## Computed band gaps for crystals of space group R3m that contain sulfur

We used SIESTA 5.4.2 with vdW-DF-C09 to calculate the band gaps of 7 crystals of space group R3m that contain sulfur. The table shows the values. The structures used here had been relaxed with PBEsol. The mean atomic mass is not a calculated result. It follows from the formula.

| crystal | mean atomic mass (u) | band gap (eV) |
|---|---|---|
| MgZn4Se4S | 63.38 | 1.6 |
| Cd2SeS | 83.96 | 0.8 |
| Sr2SeSO2 | 53.04 | 0.6 |
| Pb5Te2Se2S | 148.12 | 0.5 |
| CdPbSeS | 107.66 | 0.6 |
| Cd5Te4S | 110.45 | 0.3 |
| Zn5Te4S | 86.94 | 0.7 |

Of all entries, MgZn4Se4S has the largest band gap (1.6 eV). Cd5Te4S has the smallest (0.3 eV). Where the mean atomic mass is higher, the band gap is usually smaller. An exception is Cd2SeS. Its mean atomic mass is higher than that of Sr2SeSO2 (83.96 u against 53.04 u), but its band gap is larger: 0.8 eV against 0.6 eV.